### Band gap and ionisation energy of films that contain arsenic

Calculations with LDA, performed in SIESTA 5.4.2, provide the band gap and ionisation energy of the 6 films that contain arsenic gathered in the following table. The geometries were taken from an earlier relaxation with HSE06.

| crystal | crystal structure | film | band gap (eV) | ionisation energy (eV) |
|---|---|---|---|---|
| BaMg2As2(11-20) | P-3m1 | 11.2 Å | 1.0 | 3.835 |
| ZnInAsSe(11-20) | R3m | 12.5 Å | 1.0 | 5.363 |
| ZnInAsTe(11-20) | R3m | 8.6 Å | 1.1 | 5.211 |
| GaAlAs2(110) | I-42d | 18.0 Å | 0.9 | 5.193 |
| Al2BAs3(010) | Imm2 | 17.1 Å | 0.6 | 4.784 |
| SrMg2As2(10-11) | P-3m1 | 6.8 Å | 1.6 | 3.903 |

The band gap ranges from 0.6 eV for Al2BAs3(010) to 1.6 eV for SrMg2As2(10-11). The ionisation energy does not follow the band gap in any recognizable way across these crystals.